Calculated band gap, mean nearest-neighbour distance, electron affinity and ionisation energy of single layers

The band gap, mean nearest-neighbour distance, electron affinity and ionisation energy of 14 single layers were computed with VASP, using r2SCAN, and are shown in the following table.

```json
[
  {"crystal": "RbF", "band gap (eV)": 5.536, "mean nearest-neighbour distance (Å)": 2.7635, "electron affinity (eV)": 0.37, "ionisation energy (eV)": 5.90},
  {"crystal": "MnF2", "band gap (eV)": 3.085, "mean nearest-neighbour distance (Å)": 2.1325, "electron affinity (eV)": 3.05, "ionisation energy (eV)": 6.14},
  {"crystal": "Cd2I3Cl", "band gap (eV)": 2.730, "mean nearest-neighbour distance (Å)": 2.8821, "electron affinity (eV)": 3.94, "ionisation energy (eV)": 6.67},
  {"crystal": "SnAsSe", "band gap (eV)": 2.046, "mean nearest-neighbour distance (Å)": 2.5142, "electron affinity (eV)": 4.02, "ionisation energy (eV)": 6.07},
  {"crystal": "Ga3TeSe2", "band gap (eV)": 2.006, "mean nearest-neighbour distance (Å)": 2.4714, "electron affinity (eV)": 3.69, "ionisation energy (eV)": 5.69},
  {"crystal": "ZrHfPtS6", "band gap (eV)": 1.688, "mean nearest-neighbour distance (Å)": 2.4554, "electron affinity (eV)": 4.98, "ionisation energy (eV)": 6.67},
  {"crystal": "CoCl2", "band gap (eV)": 1.536, "mean nearest-neighbour distance (Å)": 2.4340, "electron affinity (eV)": 5.40, "ionisation energy (eV)": 6.94},
  {"crystal": "W2MoTe2Se2S2", "band gap (eV)": 1.489, "mean nearest-neighbour distance (Å)": 2.5010, "electron affinity (eV)": 3.78, "ionisation energy (eV)": 5.26},
  {"crystal": "CrI3", "band gap (eV)": 1.457, "mean nearest-neighbour distance (Å)": 2.7383, "electron affinity (eV)": 4.68, "ionisation energy (eV)": 6.14},
  {"crystal": "SnTe", "band gap (eV)": 1.014, "mean nearest-neighbour distance (Å)": 2.9067, "electron affinity (eV)": 3.26, "ionisation energy (eV)": 4.27},
  {"crystal": "BaIn2Te4", "band gap (eV)": 0.926, "mean nearest-neighbour distance (Å)": 3.0767, "electron affinity (eV)": 5.06, "ionisation energy (eV)": 5.98},
  {"crystal": "Sb2AsPSe8", "band gap (eV)": 0.747, "mean nearest-neighbour distance (Å)": 2.3183, "electron affinity (eV)": 4.73, "ionisation energy (eV)": 5.48},
  {"crystal": "TiSnS4", "band gap (eV)": 0.408, "mean nearest-neighbour distance (Å)": 2.4762, "electron affinity (eV)": 6.33, "ionisation energy (eV)": 6.74},
  {"crystal": "Sn3Te2Se4", "band gap (eV)": 0.216, "mean nearest-neighbour distance (Å)": 2.7570, "electron affinity (eV)": 5.30, "ionisation energy (eV)": 5.51}
]
```

The largest band gap in the table belongs to RbF, at 5.536 eV. The smallest belongs to Sn3Te2Se4, at 0.216 eV. As a rule, the band gap is smaller where the electron affinity is larger, though the rule is not strict.

Compare SnAsSe with SnTe. The electron affinity of SnAsSe is larger (4.02 eV against 3.26 eV), while its band gap is larger (2.046 eV against 1.014 eV), contrary to the tendency. The mean band gap is 0.921 eV for the 4 crystals that contain tin and 2.120 eV for all others.